### Table of longitudinal speed of sound, maximum zone-centre phonon frequency without LO shift, minimum optical phonon frequency and transverse speed of sound for crystals that contain germanium

This table gathers calculated longitudinal speed of sound, maximum zone-centre phonon frequency without LO shift, minimum optical phonon frequency and transverse speed of sound for 16 crystals that contain germanium. The calculations were done in SevenNet with SevenNet-l3i5+D3(BJ).

| crystal | structure | longitudinal speed of sound (km/s) | max. phonon at Γ, no LO shift (cm⁻¹) | min. optical phonon at Γ (cm⁻¹) | transverse speed of sound (km/s) |
|---|---|---|---|---|---|
| MgZnGe2O6 | Pmc2_1 | 7.7 | 720.22 | 52 | 4.22 |
| Na2GeO2 | P2_12_12_1 | 4.8 | 675.14 | 59 | 2.88 |
| Mg2GeSnO6 | Cc | 5.6 | 822.54 | 62 | 2.91 |
| Mg2TiGeO6 | Cc | 6.6 | 887.21 | 73 | 3.42 |
| GePbO4 | Cmmm | 5.5 | 677.06 | 73 | 2.91 |
| Li2AlGaGe2 | R3m | 5.2 | 347.62 | 75 | 2.76 |
| Zn4SiGeO8 | I-4 | 6.0 | 867.27 | 93 | 2.85 |
| Mg2GeO4 | P-3m1 | 7.1 | 768.98 | 115 | 4.04 |
| Si4GeC5 | R3m | 10.0 | 907.10 | 117 | 5.73 |
| Ti2SiGeO8 | I-4m2 | 9.0 | 955.87 | 126 | 4.28 |
| MgCdGe2O6 | R3 | 6.6 | 677.87 | 129 | 3.45 |
| Hf2SiGeO8 | I-4 | 6.7 | 828.73 | 133 | 3.40 |
| ZrHfGe2O8 | I-4 | 6.9 | 761.96 | 142 | 3.48 |
| Si2GeSnO8 | Pm | 8.8 | 895.34 | 149 | 5.04 |
| Al4GeO8 | C2/m | 8.7 | 874.06 | 162 | 4.92 |
| Si2GeSnO8 | Cmm2 | 8.7 | 860.49 | 171 | 5.00 |

The transverse speed of sound spans from 2.76 km/s for Li2AlGaGe2 to 5.73 km/s for Si4GeC5. Crystals with a higher transverse speed of sound mostly have a higher longitudinal speed of sound as well. The tendency does not hold everywhere. Compare GePbO4 and Zn4SiGeO8: the transverse speed of sound is 2.91 km/s for GePbO4 and 2.85 km/s for Zn4SiGeO8, while the longitudinal speed of sound is 5.5 km/s for GePbO4 and 6.0 km/s for Zn4SiGeO8, so the longitudinal speed of sound of GePbO4 is lower. Taking only the 6 crystals that contain silicon, we get a mean transverse speed of sound of 4.38 km/s. The other crystals give 3.50 km/s.